Calculated density of states near the Fermi level, distance to the site's neighbours and change in volume per atom of point defects in crystals that contain aluminium

Calculations with PBEsol in CP2K 2026.2 give the density of states near the Fermi level, distance to the site's neighbours and change in volume per atom of the 8 point defects in crystals that contain aluminium listed in the table below.

<table>
<tr><th>crystal</th><th>crystal structure</th><th>defect</th><th>DOS within 0.4 eV of the Fermi level (states/eV per atom)</th><th>mean distance to neighbours (Å)</th><th>change in volume (%)</th></tr>
<tr><td>Al2Cu</td><td>I4/mcm</td><td>25% Ir</td><td>0.4</td><td>2.554</td><td>2.094</td></tr>
<tr><td>Al2CoRu</td><td>R-3m</td><td>6.25% Sn</td><td>0.6</td><td>2.605</td><td>2.056</td></tr>
<tr><td>AlGaSbP</td><td>R3m</td><td>Ge-doped, cell of 28 atoms</td><td>0.2</td><td>2.609</td><td>0.009</td></tr>
<tr><td>AlCu</td><td>C2/m</td><td>20% Hg</td><td>0.2</td><td>2.776</td><td>4.649</td></tr>
<tr><td>TiTaAl6</td><td>P4/mmm</td><td>W-doped, cell of 32 atoms</td><td>0.3</td><td>2.808</td><td>−0.855</td></tr>
<tr><td>Al</td><td>fcc</td><td>6.25% Ta</td><td>0.4</td><td>2.841</td><td>−0.561</td></tr>
<tr><td>ZrAlCu</td><td>Imma</td><td>25% Hf</td><td>0.9</td><td>3.039</td><td>−0.497</td></tr>
<tr><td>CaAl2</td><td>cubic Laves</td><td>6.25% Zr</td><td>0.5</td><td>3.268</td><td>−1.317</td></tr>
</table>

Of all the crystals in the table, AlCu with 20% Hg has the largest change in volume per atom, 4.649 %, and CaAl2 with 6.25% Zr the smallest, −1.317 %. Crystals with a larger change in volume per atom tend to have a smaller distance to the site's neighbours, though the rule is not without exceptions. Compare AlCu with 20% Hg with Al2CoRu with 6.25% Sn. The change in volume per atom is 4.649 % for AlCu with 20% Hg and 2.056 % for Al2CoRu with 6.25% Sn, so that of AlCu with 20% Hg is larger. Even so, the distance to the site's neighbours of AlCu with 20% Hg, 2.776 Å, is larger than that of Al2CoRu with 6.25% Sn, 2.605 Å. ZrAlCu with 25% Hf and W-doped TiTaAl6 also do not follow the tendency. With −0.497 %, the change in volume per atom of ZrAlCu with 25% Hf is larger than the −0.855 % of W-doped TiTaAl6, while the distance to the site's neighbours of ZrAlCu with 25% Hf, 3.039 Å, is larger than that of W-doped TiTaAl6, 2.808 Å. It is useful to split the table. The 3 crystals that contain copper average 2.082 % in change in volume per atom, while the others average −0.134 %.